**Calculated effective hole mass and band gap of crystals that contain zinc**

We calculated the effective hole mass and band gap of 11 crystals that contain zinc using PBEsol as implemented in GPAW, and the results are collected in the following table. The crystal structures used in these calculations had previously been relaxed at the r2SCAN level.

| crystal | structure | hole mass (mₑ) | band gap (eV) |
|---|---|---|---|
| Zn2TeSe | P3m1 | 0.226 | 0.4 |
| Mg2Zn3O5 | Imm2 | 1.218 | 1.4 |
| ZnGeAsP | I2_12_12_1 | 0.121 | 0.8 |
| ZnBe2H6 | C222 | 0.977 | 5.1 |
| Zn2BeS3 | P3m1 | 0.424 | 2.7 |
| ZnCd2HgS4 | P3m1 | 0.242 | 0.6 |
| ZnPbSe2 | Pmn2_1 | 0.677 | 1.1 |
| Zn3CdTeSeS2 | Cm | 0.239 | 0.4 |
| ZnCd3TeSe2S | Cm | 0.166 | 0.5 |
| Mg3ZnSe4 | P-43m | 0.400 | 2.0 |
| ZnBeTe2 | P3m1 | 0.295 | 1.9 |

Averaged over the 3 crystals that contain beryllium, the band gap is 3.2 eV, compared with 0.9 eV for the others. A larger band gap is mostly found in crystals whose effective hole mass is also larger. This trend does not hold for every pair, however. Of Mg2Zn3O5 and Zn2BeS3, Mg2Zn3O5 has the larger effective hole mass (1.218 mₑ against 0.424 mₑ), yet its band gap (1.4 eV) is smaller than that of Zn2BeS3 (2.7 eV).

With PBEsol, calculated band gaps usually come out smaller than the measured values.